Below are the effective electron mass, mean nearest-neighbour distance and effective hole mass of 10 crystals of space group Cm that contain sulfur. All values come from PBE calculations run in the unnamed code.

| crystal | electron mass (mₑ) | mean nearest-neighbour distance (Å) | hole mass (mₑ) |
|---|---|---|---|
| Na4SiGeS6 | 1.481 | 2.3780 | 1.59 |
| MgZn5S6 | 0.185 | 2.3625 | 0.50 |
| Mg3Zn2HgSe2S4 | 0.177 | 2.4500 | 0.49 |
| AlGaIn2S6 | 0.169 | 2.4104 | 1.22 |
| MgHgS2 | 0.142 | 2.5077 | 0.47 |
| MgZn4HgSe2S4 | 0.136 | 2.4107 | 0.41 |
| Zn5HgSe2S4 | 0.115 | 2.4012 | 0.35 |
| Zn4Cd2Se3S3 | 0.110 | 2.4314 | 0.27 |
| Cd5Se2S3 | 0.088 | 2.5889 | 0.23 |
| Cd10Te8SeS | 0.049 | 2.7837 | 0.12 |

Broadly speaking, the crystals whose effective hole mass is larger are the ones whose mean nearest-neighbour distance is smaller. For Mg3Zn2HgSe2S4 against Zn5HgSe2S4 it works the other way: the larger effective hole mass belongs to Mg3Zn2HgSe2S4 (0.49 mₑ against 0.35 mₑ), but the mean nearest-neighbour distance of Mg3Zn2HgSe2S4 is larger (2.4500 Å against 2.4012 Å). The same happens with MgHgS2 and Zn4Cd2Se3S3. The effective hole mass of MgHgS2, at 0.47 mₑ, is larger than the 0.27 mₑ of Zn4Cd2Se3S3, but the mean nearest-neighbour distance of MgHgS2 is larger, at 2.5077 Å against 2.4314 Å. Whether all of these crystals can be made is not something these calculations show, and a few exist only on paper.